Calculated band gap, density and volume per atom of crystals of space group Cc

I used VASP with PBEsol to calculate the band gap, density and volume per atom for 13 crystals of space group Cc. The table gives the values I obtained. I added the mean atomic mass for comparison. It is taken from the formula and is not an output of the calculations.

```
crystal   mean atomic mass (u)  band gap (eV)  density (g/cm³)  volume per atom (Å³)
ZnSiS3                    37.9            2.5              3.1                 20.33
InAgTeSe                 107.3            0.0              5.9                 30.05
Li2GeS3                   30.4            2.5              2.5                 19.95
ZrSi2N4                   29.1            1.8              4.5                 10.72
SnO2                      50.2            2.2              3.8                 22.11
SiGeSnN4                  39.4            1.6              5.5                 11.90
Ga3As2N                   62.2            0.2              5.7                 18.10
AsNO                      35.0            2.3              3.8                 15.15
Ga3AlN4                   36.5            2.4              5.4                 11.14
CdPdO3                    53.4            0.0              6.8                 13.10
TiMoN2                    43.0            0.0              7.4                  9.64
Cu2GeSe3                  72.8            0.0              5.7                 21.20
AlGa3Sb4                  90.4            0.2              5.2                 28.74
```

For the 3 crystals that contain silicon, I got a mean band gap of 2.0 eV, compared with 1.0 eV for all other crystals in the table. Crystals with a larger band gap mostly have a lower density, though this is a tendency and not a strict rule. An example that breaks the pattern is Ga3AlN4 compared with ZrSi2N4. Its band gap (2.4 eV) is larger than that of ZrSi2N4 (1.8 eV), and still its density (5.4 g/cm³) is higher than the 4.5 g/cm³ of ZrSi2N4.